# Table of maximum lasting d-shell moment, maximum instantaneous d-shell moment and Sommerfeld coefficient for crystals that contain rhodium

For 15 crystals that contain rhodium I calculated the maximum lasting d-shell moment, maximum instantaneous d-shell moment and Sommerfeld coefficient with PBEsol+DMFT, running the calculations in w2dynamics 1.1.5 on the bands of Quantum ESPRESSO 7.5. The table lists the results. Before these calculations, the crystal structures were relaxed with r2SCAN. The DMFT results are for the paramagnetic state at 600 K.

```
crystal      structure  max. lasting moment of a d shell (μB)  max. instantaneous moment of a d shell (μB)  Sommerfeld coefficient γ (mJ/(K²·mol of atoms))
PdRh2             Immm                                   0.22                                        1.319                                             5.28
CuRh2           I4/mmm                                   0.19                                        1.286                                             4.48
Ta2Al3Rh      P6_3/mmc                                   0.06                                        1.160                                             1.72
Ni2Rh7           P-31m                                   0.24                                        1.312                                             5.99
Hf2Al3Rh          R-3m                                   0.04                                        1.185                                             1.95
TaRh6Mo          P-6m2                                   0.08                                        1.800                                             1.93
In2Rh     antifluorite                                   0.04                                        1.109                                             1.24
Cr3Rh5            Amm2                                   1.85                                        2.783                                             7.32
RhSn         NiAs type                                   0.00                                        1.129                                             0.90
RhSn2         fluorite                                   0.00                                        1.108                                             0.91
Nb6CoRh           Pm-3                                   0.33                                        1.735                                             2.43
TaRh3       Cu3Au type                                   0.05                                        1.263                                             1.32
Al2RhIr        Heusler                                   0.04                                        1.129                                             0.87
Li2AlRh          F-43m                                   0.04                                        1.050                                             0.77
Al3Rh         P6_3/mmc                                   0.00                                        1.109                                             0.42
```

On the whole, a larger maximum lasting d-shell moment goes with a larger maximum instantaneous d-shell moment in this table. Li2AlRh has a larger maximum lasting d-shell moment than RhSn (0.04 μB against 0.00 μB), yet its maximum instantaneous d-shell moment is smaller (1.050 μB against 1.129 μB).